The table below lists the density and minimum direct gap of 10 crystals that contain silicon. All values were calculated with PBEsol+D3(BJ) in SIESTA 5.4.2.

| crystal | density (g/cm³) | minimum direct gap (eV) |
|---|---|---|
| SiO2 (I4_1/amd) | 3.9 | 6.8 |
| Si3N4 (P6_3/m) | 3.2 | 4.3 |
| SiO2 (I-4m2) | 1.6 | 6.4 |
| MgAl2SiO6 (P-3m1) | 3.5 | 1.5 |
| SiO2 (P3_121) | 2.9 | 6.1 |
| Lu2Si2O7 (C2/m) | 6.3 | 4.7 |
| MgSiO3 (Cmcm) | 4.1 | 5.1 |
| SnSiO4 (Cmmm) | 5.8 | 1.8 |
| Si2GeO6 (C222) | 2.9 | 4.6 |
| CaSi6N8 (Imm2) | 3.1 | 3.3 |

No crystal here exceeds SiO2 (I4_1/amd) in minimum direct gap, which reaches 6.8 eV, and none falls below MgAl2SiO6, which comes to 1.5 eV. Sorting by density does not put the minimum direct gap values into any recognisable order.